Crystals of two elements: band gaps

For 12 crystals of two elements, the band gaps were calculated in GPAW at the PBE0@PBE level and are listed in the table. Structure relaxation was done earlier, with PBEsol. Only the mean atomic mass is not a calculated value. It is derived from the formula.

| crystal | structure | band gap (eV) | mean atomic mass (u) |
|---|---|---|---|
| HgTe | P3_221 | 1.24 | 164 |
| CsI3 | Pnma | 3.36 | 128 |
| Bi2O3 | Fdd2 | 3.27 | 93 |
| CdSe2 | Pa-3 | 2.21 | 90 |
| Al2Te3 | Cc | 2.66 | 87 |
| Rb2S | antifluorite | 3.75 | 68 |
| SnO2 | I4_1/amd | 3.96 | 50 |
| Y2O3 | C2/m | 6.57 | 45 |
| LiBr | zinc blende | 6.91 | 43 |
| ZnO | zinc blende | 3.21 | 41 |
| SiS2 | I-42d | 4.72 | 31 |
| MgS | zinc blende | 5.21 | 28 |

Across the table the band gap ranges from 1.24 eV for HgTe to 6.91 eV for LiBr. Sorting by band gap roughly reverses the order by mean atomic mass: a larger band gap mostly goes with a lower mean atomic mass. An exception appears with CsI3, whose band gap of 3.36 eV exceeds that of Al2Te3 (2.66 eV). Its mean atomic mass, 128 u, is nevertheless higher than that of Al2Te3, 87 u. The same happens for Rb2S compared with ZnO. With 3.75 eV against 3.21 eV, Rb2S has the larger band gap of the two, while its mean atomic mass (68 u) is higher than that of ZnO (41 u).